This table records the maximum shift of a host atom and outward shift of the neighbours calculated for 10 point defects in crystals that contain aluminium. UPET was used with PET-OMAD-S throughout.

```json
[
  {"crystal": "Al3In3Sb4P2", "crystal structure": "P3m1", "defect": "P vacancy (site 2 of 2), cell of 35 atoms", "max. shift of a host atom (Å)": 0.7, "mean outward shift of neighbours (Å)": -0.31},
  {"crystal": "GaAlP2", "crystal structure": "P3m1", "defect": "Ga vacancy (site 1 of 3), cell of 35 atoms", "max. shift of a host atom (Å)": 0.2, "mean outward shift of neighbours (Å)": -0.15},
  {"crystal": "AlGaInP3", "crystal structure": "P3m1", "defect": "P-on-Ga antisite, cell of 24 atoms", "max. shift of a host atom (Å)": 0.2, "mean outward shift of neighbours (Å)": -0.05},
  {"crystal": "ZrHfAl4C5", "crystal structure": "R3m", "defect": "Al vacancy (site 1 of 4), cell of 32 atoms", "max. shift of a host atom (Å)": 0.1, "mean outward shift of neighbours (Å)": 0.04},
  {"crystal": "TiNbAl12W2", "crystal structure": "I4/mmm", "defect": "Al vacancy (next to 8 Al, 1 Nb, 1 Ti and 2 W), cell of 31 atoms", "max. shift of a host atom (Å)": 0.1, "mean outward shift of neighbours (Å)": -0.05},
  {"crystal": "TiTaAl6", "crystal structure": "Cmmm", "defect": "Al vacancy (site 2 of 3), cell of 31 atoms", "max. shift of a host atom (Å)": 0.1, "mean outward shift of neighbours (Å)": -0.04},
  {"crystal": "AlCu", "crystal structure": "P4/mmm", "defect": "Cu vacancy, +1.5% biaxial strain in the (001) plane, cell of 31 atoms", "max. shift of a host atom (Å)": 0.1, "mean outward shift of neighbours (Å)": -0.04},
  {"crystal": "Nb3AlC2", "crystal structure": "P6_3/mmc", "defect": "Nb-on-Al antisite, cell of 48 atoms", "max. shift of a host atom (Å)": 0.1, "mean outward shift of neighbours (Å)": 0.02},
  {"crystal": "Al2CuPt", "crystal structure": "P4/mmm", "defect": "Cu-on-Pt antisite, cell of 32 atoms", "max. shift of a host atom (Å)": 0.0, "mean outward shift of neighbours (Å)": -0.02},
  {"crystal": "AlMo3", "crystal structure": "Pm-3n", "defect": "Mo-on-Al antisite, cell of 32 atoms", "max. shift of a host atom (Å)": 0.0, "mean outward shift of neighbours (Å)": 0.02}
]
```

In most cases, a larger outward shift of the neighbours went with a smaller maximum shift of a host atom. The Al vacancy in ZrHfAl4C5 and the Cu-on-Pt antisite in Al2CuPt went against this. With an outward shift of the neighbours of 0.04 Å, the Al vacancy in ZrHfAl4C5 exceeded the Cu-on-Pt antisite in Al2CuPt, at -0.02 Å, yet the maximum shift of a host atom of the Al vacancy in ZrHfAl4C5 was 0.1 Å and thus larger than the 0.0 Å of the Cu-on-Pt antisite in Al2CuPt. Splitting the table into the 3 crystals that contain phosphorus and the rest gave mean outward shifts of the neighbours of -0.17 Å and -0.01 Å. No crystal in the table had an outward shift of the neighbours above that of the Al vacancy in ZrHfAl4C5, which was 0.04 Å, or below that of the P vacancy in Al3In3Sb4P2, which was -0.31 Å.